For this part of the work we calculated the lattice parameter c and formation energy of 9 crystals of the NiAs type, using optB86b-vdW as implemented in VASP, and the results are collected in the table below.

```
crystal  c (Å)  formation energy (eV/atom)
ZrN      5.478                       −1.94
InSn     6.548                        0.08
SiPb     7.497                        0.56
SiC      4.751                        0.50
NbN      5.556                       −1.26
ThBi     7.910                       −0.51
ZrTe     7.933                       −0.89
AuSn     5.617                       −0.18
TaSi     7.998                       −0.26
```

The highest formation energy in the table belongs to SiPb (0.56 eV/atom), and the lowest to ZrN (−1.94 eV/atom). The formation energy and the lattice parameter c do not appear to be connected in any clear way for these crystals. For the rest of the table the mean formation energy is −0.78 eV/atom, whereas for the 3 crystals that contain silicon it is 0.27 eV/atom.